**Point defects in crystals that contain platinum: distance to the site's neighbours and change in volume per atom**

What follows is a table of 21 point defects in crystals that contain platinum. The distance to the site's neighbours and change in volume per atom in it were calculated at the PET-OMat-S level with UPET 0.3.1.

\begin{tabular}{lrrrr}
\hline
crystal & crystal structure & defect & mean distance to neighbours (Å) & change in volume (\%) \\
\hline
Fe5CoNi2Pt2 & Pmm2 & 20\% Cu & 2.60 & 0.04 \\
Ni5Pd2Pt & P4/mmm & 25\% Fe & 2.56 & -1.83 \\
Ni5Pt3Si8 & Pm & 20\% Pd & 2.65 & 2.63 \\
FeNiPdPt & Pmmm & 25\% Ga & 2.70 & 0.61 \\
MgPd2Pt5 & I4/mmm & Ni-doped, cell of 32 atoms & 2.77 & -0.75 \\
Pt2MoSi3 & Pmc2\_1 & Zn-doped, cell of 24 atoms & 2.65 & 0.20 \\
Cu3Pt & Cu3Au type & 25\% Pb & 2.73 & 4.67 \\
K2PtC2 & P-3m1 & Au-doped, cell of 30 atoms & 1.99 & 0.18 \\
MnPt3 & Cu3Au type & 11.1\% Co & 2.76 & -0.22 \\
PdPtSi2 & Pmn2\_1 & 25\% Co & 2.60 & -2.80 \\
Co3Ni4Pt & P4/mmm & 6.25\% Cu & 2.58 & 0.28 \\
Ni3PtSi4 & Pmc2\_1 & 6.25\% Sn & 2.66 & 2.40 \\
CoPtSi2 & Pmc2\_1 & Cu-doped, cell of 32 atoms & 2.57 & 0.80 \\
TiPt3 & Cu3Au type & Al-doped, cell of 32 atoms & 2.78 & -0.01 \\
Cs2PtI6 & Fm-3m & Al-doped, cell of 36 atoms & 2.80 & -0.09 \\
Fe3Pt & Cu3Au type & 25\% Pb & 2.71 & 2.64 \\
Pd2Pt3 & C2/m & Li-doped, cell of 30 atoms & 2.75 & -0.67 \\
Al3CuPt & P3m1 & Ag-doped, +2\% biaxial strain in the (0001) plane, cell of 45 atoms & 2.74 & 0.20 \\
Fe2Co2Ni7Pt & Pmm2 & 14.3\% Cu & 2.55 & 0.87 \\
Co3Ni2Pt2 & I4/mmm & 10\% Ag & 2.69 & 0.38 \\
AlPt3 & I4/mcm & Ge-doped, cell of 32 atoms & 2.80 & 0.41 \\
\hline
\end{tabular}

If you compare the distance to the site's neighbours column with the change in volume per atom column, there is no clear pattern between them in this set. The distance to the site's neighbours hardly separates Cu3Pt with 25% Pb (2.73 Å) from Li-doped Pd2Pt3 (2.75 Å), but the change in volume per atom does: 4.67 % for the first and -0.67 % for the second.